**Calculated Young's modulus, maximum zone-centre phonon frequency without LO shift, volume per atom and bulk modulus for crystals that contain indium**

We take 13 crystals that contain indium and compare their Young's modulus, maximum zone-centre phonon frequency without LO shift, volume per atom and bulk modulus, calculated with MACE-MPA-0+D3(BJ) using MACE 0.3.16.

<table>
<tr><th>crystal</th><th>structure</th><th>Young's modulus (GPa)</th><th>max. phonon at Γ, no LO shift (cm⁻¹)</th><th>volume per atom (Å³)</th><th>bulk modulus (GPa)</th></tr>
<tr><td>GaIn7Te4Se4</td><td>Pm</td><td>31.11</td><td>232</td><td>31.98</td><td>23.69</td></tr>
<tr><td>AlIn2Se3</td><td>P1</td><td>35.81</td><td>320</td><td>28.54</td><td>24.09</td></tr>
<tr><td>Ga2In6Te3Se5</td><td>Pm</td><td>33.68</td><td>240</td><td>30.49</td><td>25.56</td></tr>
<tr><td>Na2InH4ClO4</td><td>P4/nmm</td><td>28.63</td><td>3530</td><td>13.48</td><td>29.06</td></tr>
<tr><td>InSe</td><td>P6_3/mmc</td><td>36.85</td><td>222</td><td>30.35</td><td>29.87</td></tr>
<tr><td>In2SeS</td><td>P6_3mc</td><td>49.96</td><td>276</td><td>28.79</td><td>35.32</td></tr>
<tr><td>In2Ge4O11</td><td>P-1</td><td>59.39</td><td>918</td><td>16.50</td><td>42.30</td></tr>
<tr><td>GaInAsN</td><td>Cm</td><td>51.59</td><td>517</td><td>19.98</td><td>61.21</td></tr>
<tr><td>Al2InSbAs2</td><td>Imm2</td><td>66.79</td><td>345</td><td>26.13</td><td>65.73</td></tr>
<tr><td>Ga5InP6</td><td>Cm</td><td>102.78</td><td>379</td><td>21.22</td><td>83.71</td></tr>
<tr><td>ScInCdO4</td><td>R3m</td><td>90.55</td><td>557</td><td>13.94</td><td>134.08</td></tr>
<tr><td>LuAl2InO6</td><td>Cm</td><td>175.17</td><td>772</td><td>12.09</td><td>148.29</td></tr>
<tr><td>ZnAlInO4</td><td>Imma</td><td>195.11</td><td>636</td><td>11.30</td><td>168.56</td></tr>
</table>

- As the bulk modulus goes up, the Young's modulus mostly goes up with it.
- Take Na2InH4ClO4 and AlIn2Se3: the bulk modulus is higher for Na2InH4ClO4 (29.06 GPa against 24.09 GPa), but the Young's modulus is lower (28.63 GPa against 35.81 GPa).
- Looking at bulk modulus, the range runs from 23.69 GPa for GaIn7Te4Se4 up to 168.56 GPa for ZnAlInO4.
- The mean bulk modulus is 27.71 GPa for the 5 crystals that contain selenium and 91.62 GPa for all the others.